This table lists elastic constant C12 and elastic constant C13 for 17 crystals of three elements, all calculated with PET-OMAD-S in UPET 0.3.1.

| crystal | structure | C12 (GPa) | C13 (GPa) |
|---|---|---|---|
| KLiS | P4/nmm | 14.15 | 19.63 |
| Ga2HgS4 | I-4 | 25.42 | 31.96 |
| Ga6As5P | P3m1 | 40.31 | 32.17 |
| Ca2NCl | R-3m | 34.26 | 32.61 |
| Zn6TeSe5 | R3 | 45.08 | 33.59 |
| BaPdAs | P-6m2 | 75.95 | 34.79 |
| GaAlSb2 | I-42d | 35.68 | 35.63 |
| LiGaO2 | R-3m | 97.94 | 37.58 |
| Al4AsP3 | P3m1 | 60.45 | 42.15 |
| AgInTe2 | R-3m | 38.04 | 47.13 |
| Sc2GaC2 | I4/mmm | 72.53 | 47.81 |
| TiAlN2 | P4/mmm | 51.44 | 118.91 |
| TiNb2N3 | P-6m2 | 152.58 | 143.29 |
| Ti2PN | R-3m | 111.17 | 143.77 |
| Mo2BAs | P-6m2 | 121.63 | 159.01 |
| Ti2TaRu3 | P4/mmm | 131.92 | 173.26 |
| NiIrRu2 | P-6m2 | 197.34 | 182.60 |

In most cases, a crystal with a higher elastic constant C12 also has a higher elastic constant C13. It doesn't hold for BaPdAs compared with AgInTe2. Its elastic constant C12 is higher (75.95 GPa against 38.04 GPa), yet its elastic constant C13, at 34.79 GPa, is lower than that of AgInTe2, at 47.13 GPa. Compare LiGaO2 with TiAlN2 as well: LiGaO2 has a higher elastic constant C12, 97.94 GPa against 51.44 GPa, and still its elastic constant C13 of 37.58 GPa is lower than the 118.91 GPa we get for TiAlN2. The highest elastic constant C12 in the table belongs to NiIrRu2, at 197.34 GPa, and the lowest to KLiS, at 14.15 GPa.